This table collects PBE0@PBE results for the minimum direct gaps of 10 crystals that contain oxygen. I performed the calculations with GPAW 26.7.0. Before these calculations, I relaxed the crystal structures with a different method, r2SCAN. The mean atomic mass is taken from the formula of each crystal and does not come from the computations.

\begin{tabular}{lrrr}
\hline
crystal & structure & mean atomic mass (u) & minimum direct gap (eV) \\
\hline
LaTaSn2O6 & R-3 & 65 & 4.63 \\
SnO2 & C222\_1 & 50 & 4.67 \\
Y2Zr2O7 & Fd-3m & 43 & 5.39 \\
NaLaZr2O6 & Fm-3m & 44 & 5.46 \\
Y2O3 & Pccn & 45 & 5.51 \\
Ba3MgNb2O9 & P-3m1 & 51 & 5.60 \\
HfSiO4 & I4\_1md & 45 & 6.04 \\
Si3GeO8 & Pmmm & 24 & 6.88 \\
HfSi3O8 & P3m1 & 33 & 6.94 \\
SiO2 & Fd-3m & 20 & 7.99 \\
\hline
\end{tabular}

In terms of minimum direct gap, SiO2 (7.99 eV) and LaTaSn2O6 (4.63 eV) mark the two ends of the set. In general, the minimum direct gap is smaller where the mean atomic mass is higher, although the trend is not strict. An exception is found for Ba3MgNb2O9 and Y2Zr2O7: the mean atomic mass of Ba3MgNb2O9 is higher (51 u against 43 u), yet its minimum direct gap is larger (5.60 eV against 5.39 eV).